The table lists gap between filled and empty levels, maximum shift of a host atom and outward shift of the neighbours for 13 oxygen vacancies. All values were calculated with PBE in VASP.

\begin{tabular}{lrrrrr}
\hline
crystal & crystal structure & defect & gap between filled and empty levels (eV) & max. shift of a host atom (Å) & mean outward shift of neighbours (Å) \\
\hline
V2O5 & Pnma & O vacancy (site 1 of 4), cell of 27 atoms & 0.0 & 1.34 & 1.200 \\
ZrTiPb2O6 & Amm2 & O vacancy (next to 1 Zr), cell of 29 atoms & 0.6 & 0.64 & 0.353 \\
HfCdO3 & R32 & O vacancy (2-fold site), cell of 29 atoms & 1.0 & 0.62 & 0.277 \\
CrBiO3 & R32 & O vacancy (2-fold site), cell of 29 atoms & 0.2 & 0.26 & 0.241 \\
Li2TaNbO6 & Amm2 & O vacancy (next to 1 Li, 1 Nb and 1 Ta), cell of 29 atoms & 1.0 & 0.21 & 0.103 \\
Hf3SnO8 & P-43m & O vacancy (3-fold site), cell of 23 atoms & 2.3 & 0.59 & 0.092 \\
TaSbO5 & C2/m & O vacancy (next to 1 Sb and 2 Ta), cell of 27 atoms & 1.5 & 0.63 & 0.061 \\
ZnCdO2 & R3m & O vacancy (next to 1 Cd and 3 Zn), cell of 27 atoms & 0.8 & 0.43 & 0.041 \\
Mg7ZnO8 & C2/m & O vacancy (site 4 of 4), cell of 31 atoms & 2.5 & 0.52 & -0.019 \\
MgZn3O4 & Pm-3m & O vacancy (next to 2 Mg and 4 Zn), cell of 31 atoms & 1.3 & 0.13 & -0.050 \\
RbClO3 & R3m & O vacancy, cell of 34 atoms & 3.4 & 0.23 & -0.080 \\
Ga2O3 & R-3c & O vacancy, cell of 39 atoms & 1.9 & 0.30 & -0.083 \\
GeSnO4 & I-4m2 & O vacancy (next to 1 Ge and 2 Sn), cell of 29 atoms & 1.3 & 0.40 & -0.159 \\
\hline
\end{tabular}

For the O vacancy in V2O5, the outward shift of the neighbours is 1.200 Å. No other crystal in the table reaches this value. At the other end, the O vacancy in GeSnO4 has the smallest outward shift of the neighbours, -0.159 Å. The data show an inverse tendency. A larger outward shift of the neighbours generally comes with a smaller gap between filled and empty levels. The tendency does not hold for every pair. For the O vacancy in Mg7ZnO8, the outward shift of the neighbours is larger than for the O vacancy in GeSnO4 (-0.019 Å and -0.159 Å), but the gap between filled and empty levels is larger (2.5 eV and 1.3 eV).